The table below lists the densities of states near the Fermi level of 6 crystals of space group I4/mmm, calculated with TPSS in VASP 6.6.1. Before these calculations, the structures had been relaxed with another method, r2SCAN. The mean atomic mass follows from the formula of each crystal, so it is not a calculated result.

| crystal | mean atomic mass (u) | DOS within 0.2 eV of the Fermi level (states/eV per atom) |
|---|---|---|
| TlCu2Te2 | 117 | 0.34 |
| TlCu2Se2 | 98 | 0.47 |
| CaPd2As2 | 81 | 0.37 |
| Li2TlSe2 | 75 | 0.50 |
| LaPt2B2C | 94 | 0.36 |
| TlCu2S2 | 79 | 0.58 |

The highest density of states near the Fermi level in the table belongs to TlCu2S2 and the lowest density of states near the Fermi level to TlCu2Te2. In most cases, the crystals whose density of states near the Fermi level is higher are those whose mean atomic mass is lower. Not every pair fits. Take TlCu2Se2 (density of states near the Fermi level 0.47 states/eV per atom, mean atomic mass 98 u) and CaPd2As2 (density of states near the Fermi level 0.37 states/eV per atom, mean atomic mass 81 u): TlCu2Se2 has the higher density of states near the Fermi level, yet its mean atomic mass is higher. The series TlCu2S2 0.58 states/eV per atom, TlCu2Se2 0.47 states/eV per atom, TlCu2Te2 0.34 states/eV per atom replaces one element by the next one down its group, and each replacement lowers the density of states near the Fermi level.